This table gives calculated values of the maximum shift of a host atom and outward shift of the neighbours for 8 point defects in crystals that contain phosphorus. The calculations were carried out with PBEsol in Quantum ESPRESSO.

```
crystal     crystal structure                                                                             defect  max. shift of a host atom (Å)  mean outward shift of neighbours (Å)
AlInP2                  P-4m2  P vacancy (next to 4 In), −1% biaxial strain in the (001) plane, cell of 31 atoms                           0.25                                -0.247
Sr2Y2P2C                P-6m2                                          Y vacancy (3-fold site), cell of 27 atoms                           0.30                                 0.297
Al2InPN2                 P3m1                                                        P vacancy, cell of 23 atoms                           0.22                                -0.132
In4SbP3                 I-42m                                                 P-on-Sb antisite, cell of 32 atoms                           0.18                                -0.178
GaBP2                    P3m1                                         Ga vacancy (site 2 of 2), cell of 31 atoms                           0.34                                -0.313
Al4Ga2As5P                 Cm                                         Al vacancy (site 4 of 4), cell of 35 atoms                           0.21                                -0.187
Al2AsP                    R3m             As vacancy, +1.2% biaxial strain in the (0001) plane, cell of 27 atoms                           0.33                                -0.255
In4AsP3                  Amm2                                                       As vacancy, cell of 31 atoms                           0.40                                -0.319
```

As a rule, though not without exceptions, the crystals whose maximum shift of a host atom is larger are those whose outward shift of the neighbours is smaller. A case that does not fit is that of the Y vacancy in Sr2Y2P2C and the Al vacancy in Al4Ga2As5P. The maximum shift of a host atom is 0.30 Å for the Y vacancy in Sr2Y2P2C and 0.21 Å for the Al vacancy in Al4Ga2As5P, and the outward shift of the neighbours is 0.297 Å and -0.187 Å, so the crystal with the larger maximum shift of a host atom here has the larger outward shift of the neighbours.